Elastic constant C44 and lattice parameter a of crystals of the CsCl type

This table holds elastic constant C44 and lattice parameter a for 17 crystals of the CsCl type. The values come from MACE-MPA-0 calculations in MACE.

```
crystal  C44 (GPa)   a (Å)
FeCo         146.2  2.8570
ZnNi         103.9  2.8902
LiPt          69.2  2.9511
TiFe          90.0  2.9554
FeRu         172.7  2.9642
CuPd          95.6  3.0230
AlPt          71.8  3.0780
MnPt         114.3  3.1153
TiAu          70.7  3.2701
MnCd          71.0  3.2791
TiAg          67.0  3.2883
LiZr          44.7  3.3508
CdAg          39.0  3.3845
ScAl          84.7  3.3947
GdMn          31.5  3.5374
YZn           42.5  3.5759
LaZn          30.9  3.7634
```

The elastic constant C44 is highest for FeRu (172.7 GPa) and lowest for LaZn (30.9 GPa). Where the lattice parameter a is larger, the elastic constant C44 is mostly lower. One exception: MnPt has a larger lattice parameter a than LiPt (3.1153 Å against 2.9511 Å), while its elastic constant C44 is higher (114.3 GPa against 69.2 GPa). For TiFe and FeRu, the lattice parameter a is close (2.9554 Å, 2.9642 Å), while the elastic constant C44 is not (90.0 GPa, 172.7 GPa). Averaged over the 3 crystals that contain iron, the elastic constant C44 is 136.3 GPa. The remaining crystals average 66.9 GPa.